## Computed mean nearest-neighbour distance and electron affinity for a set of sheets that contain tin

Listed in this table are 16 sheets that contain tin, together with their mean nearest-neighbour distance and electron affinity. All values were calculated with rev-vdW-DF2 using VASP.

```
crystal             form  mean nearest-neighbour distance (Å)  electron affinity (eV)
GeSnBi4Te8      2 layers                                 3.06                    4.54
SnSe            4 layers                                 2.76                    3.87
Sn4TeSe2S       2 layers                                 2.76                    3.85
GeSnTeSe        2 layers                                 2.72                    4.14
PbSnS2          2 layers                                 2.66                    3.03
HfSn2Se5S   single layer                                 2.66                    5.77
GeSnSe4     single layer                                 2.62                    5.75
HfSn2S6         2 layers                                 2.57                    5.85
GeSnPCl     single layer                                 2.52                    4.63
PtSnSe2S2       2 layers                                 2.49                    4.96
PtSnS4      single layer                                 2.43                    5.08
Sn2PbO3         2 layers                                 2.22                    3.19
CdSnP2S6        2 layers                                 2.20                    4.24
MnSnP2S6    single layer                                 2.19                    4.58
MgSnO2          3 layers                                 2.06                    3.83
SnF4        single layer                                 1.97                    6.94
```

At the upper end of the range in electron affinity stands SnF4, with 6.94 eV. At the lower end stands PbSnS2, with 3.03 eV. Comparison of the mean nearest-neighbour distance with the electron affinity reveals no consistent tendency in either direction. With respect to mean nearest-neighbour distance, PbSnS2 and GeSnSe4 are almost alike, at 2.66 Å and 2.62 Å. With respect to electron affinity, they are not: 3.03 eV against 5.75 eV.